# Table of maximum zone-centre phonon frequency without LO shift and volume per atom for crystals that contain cobalt

The following values of maximum zone-centre phonon frequency without LO shift and volume per atom for 16 crystals that contain cobalt are calculated, not measured. The calculations used MACE-MPA-0 as implemented in MACE.

| crystal | structure | max. phonon at Γ, no LO shift (cm⁻¹) | volume per atom (Å³) |
|---|---|---|---|
| ZrHfCoP | P2_1/m | 297.3 | 16.29 |
| Co4Ni | C2/m | 243.9 | 10.93 |
| Co2NiSn | F-43m | 202.4 | 13.12 |
| Al2FeCoAs2 | R-3m | 257.9 | 15.06 |
| CoNi2Pd3Si3 | P3m1 | 390.8 | 14.76 |
| Co2IrRuSi4 | Pm | 397.0 | 12.90 |
| LiCoF4 | I4_1/amd | 480.3 | 12.51 |
| Lu2CoIrC2 | Pmmm | 843.2 | 14.91 |
| CoWGe | P3_112 | 220.9 | 13.38 |
| CoNiB2 | P2_1/m | 691.7 | 7.90 |
| ZrCoBi | half-Heusler | 222.2 | 19.96 |
| InCo4Ge3 | R3 | 265.5 | 13.33 |
| CoMo2 | fluorite | 159.6 | 15.47 |
| CoRu | P2/m | 207.0 | 12.50 |
| AlCo | P2_13 | 359.9 | 12.08 |
| Al2GaCo2 | P3m1 | 331.5 | 13.73 |

The maximum zone-centre phonon frequency without LO shift and the volume per atom do not appear to be related in any consistent way here. The volume per atom is largest for ZrCoBi, at 19.96 Å³, and smallest for CoNiB2, at 7.90 Å³. The maximum zone-centre phonon frequency without LO shift of CoWGe, 220.9 cm⁻¹, is close to that of ZrCoBi, 222.2 cm⁻¹. Their volume per atom, however, is quite different, at 13.38 Å³ and 19.96 Å³. Some of the crystals here exist only on paper, and calculations of this sort cannot show which of them can be made.